## Elemental crystals and their density, volume per atom and density of states near the Fermi level

The following table gives the density, volume per atom and density of states near the Fermi level of 6 elemental crystals, as calculated with LDA in SIESTA 5.4.2.

```
crystal,structure,density (g/cm³),volume per atom (Å³),DOS within 0.2 eV of the Fermi level (states/eV per atom)
Ru,bcc,12.338,13.6,1.855
Sb,fcc,7.571,26.7,0.673
Ga,I4/mmm,6.666,17.4,0.363
Se,Pm-3m,5.880,22.3,0.489
Se,Pbam,5.850,22.4,0.486
Sn,diamond,5.746,34.3,0.053
```

- Among these crystals, Ru had the smallest volume per atom (13.6 Å³) and Sn the largest (34.3 Å³).
- Crystals with a higher density generally had a smaller volume per atom.
- This did not hold for Sb and Se (Pm-3m). The density of Sb, 7.571 g/cm³, exceeded that of Se (Pm-3m), 5.880 g/cm³, but the volume per atom of Sb was larger, at 26.7 Å³ against 22.3 Å³.
- The higher density of Sb despite its larger volume per atom followed from its heavier atoms: the mean atomic mass was 121.76 u for Sb and 78.97 u for Se (Pm-3m).
- The density was almost equal for Se (Pbam) (5.850 g/cm³) and Sn (5.746 g/cm³), whereas the volume per atom was 22.4 Å³ for the former and 34.3 Å³ for the latter.